## Calculated work function and density of states near the Fermi level for films with (001) faces that contain copper

Calculated with PBEsol in GPAW: work function and density of states near the Fermi level for 9 films with (001) faces that contain copper. All structures had been relaxed with PBE before these calculations.

```
crystal,crystal structure,film,work function (eV),DOS within 0.2 eV of the Fermi level (states/eV per atom)
Hf2Cu(001),I4/mmm,5.6 Å,3.903,2.321
Fe3Cu2(001),–,"9 Å, Cu at the surface",4.290,0.813
CuSe2(001),Pnnm,9.5 Å,5.133,0.588
Cu4SbAs(001),–,"12 Å, As at the surface",4.568,0.449
Cu(001),fcc,7.2 Å,4.630,0.360
Cu5Au(001),P2/m,6.4 Å,4.638,0.333
Cu4GeSb(001),–,"12 Å, Ge at the surface",4.511,0.309
Zn2Cu3(001),Immm,20.0 Å,4.501,0.286
CuS(001),Cmcm,13.7 Å,3.183,0.226
```

Density of states near the Fermi level and work function are not clearly related here.